Crystals of two elements, calculated Young's modulus and entropy at 298 K

Calculated values of Young's modulus and entropy at 298 K are given below for 11 crystals of two elements. All calculations used PET-OMAD-S and were run in UPET.

```
crystal	structure	Young's modulus (GPa)	entropy at 298 K (J/(K·mol of atoms))
LiBr	rock salt	47.11	36
Au3Pd	Cu3Au type	94.32	43
Si5C	P3m1	146.82	18
RuTe2	Pa-3	173.31	33
Ta2Co	I4/mcm	189.15	36
CaPt5	P6/mmm	221.47	40
ZrPt3	Cu3Au type	273.68	38
YN	rock salt	289.49	21
PtMo	Pmma	365.18	33
PtIr	P4/mmm	370.76	37
MnFe	P4/mmm	391.78	26
```

In this table there is no clear relationship between Young's modulus and entropy at 298 K. The 4 crystals that contain platinum have a mean Young's modulus of 307.77 GPa, against 190.28 GPa for the remainder.